**Films with (10-10) faces and their minimum direct gap, electron affinity and ionisation energy**

So far, 11 films with (10-10) faces have been calculated with LAK in VASP, and their minimum direct gap, electron affinity and ionisation energy are listed in the table. As input, the calculations used structures previously relaxed with PBE.

| crystal | crystal structure | film | minimum direct gap (eV) | electron affinity (eV) | ionisation energy (eV) |
|---|---|---|---|---|---|
| InSb(10-10) | wurtzite | 16.2 Å | 0.66 | 4.02 | 4.678 |
| LiMgP(10-10) | P-62m | 17.0 Å | 1.35 | 3.03 | 4.022 |
| Pb6SeS5(10-10) | P-3m1 | 7.4 Å | 1.39 | 3.98 | 5.325 |
| GaN(10-10) | wurtzite | 11.2 Å | 2.00 | 3.95 | 5.948 |
| AlP(10-10) | wurtzite | 10.1 Å | 2.66 | 3.63 | 6.095 |
| MgTe(10-10) | – | 12 Å, Te at the surface | 3.12 | 2.96 | 6.087 |
| Mg3Te2S(10-10) | – | 12 Å, S at the surface | 3.15 | 2.90 | 5.995 |
| Mg3Te2Se(10-10) | – | 12 Å, Se at the surface | 3.22 | 3.01 | 6.144 |
| SiC(10-10) | P6_3mc | 10.7 Å, H-capped | 3.39 | 1.87 | 5.263 |
| Na2LiF3(10-10) | P-3m1 | 11.0 Å | 5.92 | 1.29 | 7.151 |
| LuF3(10-10) | P-3m1 | 13.4 Å | 7.64 | 2.08 | 9.521 |

As a rule, a larger electron affinity goes along with a smaller minimum direct gap in this table. Against this trend, GaN(10-10) has a larger electron affinity than LiMgP(10-10) (3.95 eV and 3.03 eV), but its minimum direct gap of 2.00 eV is larger than the 1.35 eV of LiMgP(10-10). For electron affinity, the range runs from 1.29 eV for Na2LiF3(10-10) up to 4.02 eV for InSb(10-10).